## Computed maximum atomic spin moments for crystals of space group Immm

Calculations with r2SCAN in VASP 6.6.1 gave the maximum atomic spin moments of 11 crystals of space group Immm, which are collected in the table below. Before these calculations, the structures had been relaxed using PBE+U. The mean atomic mass was determined from the chemical formula and not from the calculations.

```
crystal      mean atomic mass (u)  max. spin moment of an atom (μB)
Ba3Mn2O5                       60                               3.8
BaSr2Mn2O5                     50                               3.8
Sr2Ni3O5                       43                               1.6
BaSrMn4O8                      41                               3.5
LuMn3Fe4O12                    38                               4.1
SrCa2Fe2O5                     36                               3.5
V4Cu3AgO12                     35                               0.8
YMn3Fe4O12                     33                               4.1
SrMn3Fe4O12                    33                               4.0
MgCo2O3                        32                               2.6
Ca3Fe2O5                       31                               3.5
```

The values did not reveal any clear connection between the mean atomic mass and the maximum atomic spin moment. A mean maximum atomic spin moment of 3.9 μB was found for the 6 crystals that contain manganese, against 2.4 μB for the rest.